A table of change in volume per atom and distance to the site's neighbours for antimony-doped crystals

The values in the following table, the change in volume per atom and distance to the site's neighbours of 10 antimony-doped crystals, were obtained from rev-vdW-DF2 calculations in VASP 6.6.1.

```
crystal     crystal structure                                                                defect  change in volume (%)  mean distance to neighbours (Å)
SnPb3O4                  P4mm                                            Sb-doped, cell of 32 atoms                 −2.38                           2.1227
TaMoO4                  P-6m2                                            Sb-doped, cell of 24 atoms                  3.02                           2.2333
PdPtTeS                   R3m                                            Sb-doped, cell of 28 atoms                  1.87                           2.5723
SnSeS                  P6_3mc  Sb-doped, +1.6% biaxial strain in the (0001) plane, cell of 24 atoms                 −1.55                           2.6956
TaMoSe4                 P-6m2                                            Sb-doped, cell of 24 atoms                  3.04                           2.7598
W4Te2Se3S3               P3m1                                            Sb-doped, cell of 36 atoms                 −0.56                           2.8000
WMoTe2S2                 P3m1                                            Sb-doped, cell of 24 atoms                  3.55                           2.8311
Ti2TeSe2S                P3m1                                            Sb-doped, cell of 24 atoms                  2.07                           2.9150
ZrTaTe4                 P-3m1                                            Sb-doped, cell of 24 atoms                  4.55                           2.9617
NbWTe2Se2               P-6m2                                            Sb-doped, cell of 24 atoms                  4.62                           3.0053
```

- The distance to the site's neighbours ranges from 2.1227 Å for Sb-doped SnPb3O4 up to 3.0053 Å for Sb-doped NbWTe2Se2.
- Crystals with a larger distance to the site's neighbours tend to have a larger change in volume per atom as well.
- Sb-doped W4Te2Se3S3 and Sb-doped TaMoO4 provide a counterexample. The distance to the site's neighbours of Sb-doped W4Te2Se3S3 is larger (2.8000 Å against 2.2333 Å), but the change in volume per atom of Sb-doped W4Te2Se3S3 is smaller (−0.56 % against 3.02 %).
- Sb-doped W4Te2Se3S3 and Sb-doped WMoTe2S2 have nearly the same distance to the site's neighbours, 2.8000 Å and 2.8311 Å, but clearly different changes in volume per atom, −0.56 % and 3.55 %.